For 8 point defects in crystals that contain tellurium, the distance to the site's neighbours and change in volume per atom were calculated with PBE in the unnamed code and are given in the table.

| crystal | crystal structure | defect | mean distance to neighbours (Å) | change in volume (%) |
|---|---|---|---|---|
| Mg2Hg2TeSe3 | P3m1 | As-doped, cell of 32 atoms | 2.590 | -1.60 |
| GaCuTe2 | I-42d | Cd-doped, +1.6% biaxial strain in the (001) plane, cell of 32 atoms | 2.836 | 2.16 |
| LaTe | rock salt | Y-doped, cell of 32 atoms | 3.153 | -0.87 |
| Cd6Te2SeS3 | P31m | Br-doped, cell of 36 atoms | 3.008 | 2.70 |
| Rb2NiTe2 | Immm | Bi-doped, cell of 35 atoms | 2.622 | 0.86 |
| Li3TlTe3 | Pm-3m | Mg-doped, cell of 56 atoms | 2.940 | -0.98 |
| Pt3Te4Se2 | Cm | 4.17% Bi | 2.784 | 0.10 |
| GaInCu2Te4 | I-4 | Ge-doped, cell of 32 atoms | 2.799 | 0.82 |

A distance to the site's neighbours of 3.153 Å is calculated for Y-doped LaTe, the largest value in the table. The smallest, 2.590 Å, belongs to As-doped Mg2Hg2TeSe3. For these crystals, the distance to the site's neighbours shows no clear dependence on the change in volume per atom.